Below are the mean nearest-neighbour distance, net spin moment per atom and density of 14 crystals that contain manganese. These were computed, not measured. We used PBE as run in GPAW 26.7.0. The mean atomic mass in the table followed directly from each formula.

```
crystal	structure	mean atomic mass (u)	mean nearest-neighbour distance (Å)	net moment per atom (μB)	density (g/cm³)
MnFe2Pt3	P2/m	125.3	2.649	1.77	14.5
MnCuHg2	P4/mmm	129.9	2.827	0.96	12.3
MnNiRhPb	F-43m	105.9	2.733	1.09	11.2
TaMn2Al	Heusler	79.5	2.599	0.50	9.8
MnPdGe	P-62m	78.0	2.576	1.12	8.6
MnFe2	CdI2 type	55.5	2.430	1.71	8.2
MnPdSb	I-4m2	94.4	2.699	0.00	7.8
Ba3SrMn4O12	P-3m1	45.6	2.114	0.60	5.8
MnSnSe3	R3	82.1	2.587	0.69	5.5
MnAl2Fe	P4/mmm	41.2	2.531	0.65	5.5
Ti2MnZnO6	R3	31.2	1.930	0.50	4.8
Mn4S3O3	R32	36.4	2.107	0.00	4.6
CsMnI3	P6_3/mmc	113.7	3.164	0.00	4.5
NaMn2InSe4	I-42m	70.4	2.580	0.00	4.2
```

- We saw a tendency in the table. Where the density was higher, the net spin moment per atom was mostly larger too.
- The tendency failed for TaMn2Al and MnSnSe3. TaMn2Al had a higher density (9.8 g/cm³ against 5.5 g/cm³). But its net spin moment per atom of 0.50 μB was smaller than the 0.69 μB of MnSnSe3.
- The mean net spin moment per atom was 1.38 μB for the 3 crystals that contain iron. It was 0.50 μB for all other crystals.